For 7 crystals that contain phosphorus, the volume per atom, maximum atomic spin moment, density of states near the Fermi level and density were calculated with SIESTA at the PBEsol level. The results are given in the table.

```
crystal    structure  volume per atom (Å³)  max. spin moment of an atom (μB)  DOS within 0.2 eV of the Fermi level (states/eV per atom)  density (g/cm³)
GaFe2P          P2_1                  11.5                              1.08                                                       0.78            7.693
Cs2TiPCl       P-6m2                  35.7                              1.72                                                       0.56            3.535
LaMnPS        P4/nmm                  18.1                              1.76                                                       0.47            5.887
CrP        rock salt                  14.0                              2.57                                                       0.66            4.936
MnCoP          P-62m                  11.0                              2.70                                                       0.56            7.310
Mn2Pb2AsP       P4mm                  20.2                              2.82                                                       0.69            8.655
MnAuP          P-62m                  15.6                              3.82                                                       0.84           10.022
```

The extremes of the density of states near the Fermi level are given by MnAuP with 0.84 states/eV per atom at the upper end and by LaMnPS with 0.47 states/eV per atom at the lower end. The density and the density of states near the Fermi level are found to rise together in most cases. LaMnPS goes against this: its density is higher than that of Cs2TiPCl (5.887 g/cm³ against 3.535 g/cm³), yet its density of states near the Fermi level is lower (0.47 states/eV per atom against 0.56 states/eV per atom).